Take 12 crystals that contain silicon. Their mean nearest-neighbour distance, density and formation energy were worked out with BEEF-vdW in VASP 6.6.1, and that is what the table shows. Keep in mind that the mean atomic mass is fixed by the formula and isn't calculated.

\begin{tabular}{lrrrrr}
\hline
crystal & structure & mean nearest-neighbour distance (Å) & mean atomic mass (u) & density (g/cm³) & formation energy (eV/atom) \\
\hline
LaYSi2O7 & C2 & 1.768 & 36.0 & 4.2 & -3.29 \\
Ta3NbSi2 & Fmm2 & 2.610 & 115.3 & 11.8 & -0.57 \\
TiNiSi2 & Pmn2\_1 & 2.423 & 40.7 & 5.2 & -0.52 \\
La2ZnSi & Amm2 & 2.890 & 92.8 & 5.8 & -0.52 \\
NiSi & Pnma & 2.296 & 43.4 & 5.9 & -0.45 \\
SiSe2 & C222\_1 & 2.313 & 62.0 & 3.5 & -0.29 \\
Cu2HgSiTeSeS2 & Cm & 2.343 & 78.3 & 5.5 & -0.26 \\
MgBeSi2As4 & I-4 & 2.375 & 48.6 & 3.7 & -0.20 \\
VMoSiGe3 & Cm & 2.637 & 65.5 & 7.4 & -0.15 \\
NiSi & rock salt & 2.376 & 43.4 & 5.4 & 0.06 \\
Si3P4 & P6\_3/m & 2.250 & 29.7 & 2.3 & 0.10 \\
Si3As4 & P6\_3/m & 2.414 & 54.8 & 3.5 & 0.24 \\
\hline
\end{tabular}

There is a tendency here: where the mean nearest-neighbour distance is larger, the mean atomic mass is usually higher too. An exception is TiNiSi2: its mean nearest-neighbour distance is larger than that of SiSe2 (2.423 Å against 2.313 Å), yet its mean atomic mass is lower (40.7 u against 62.0 u).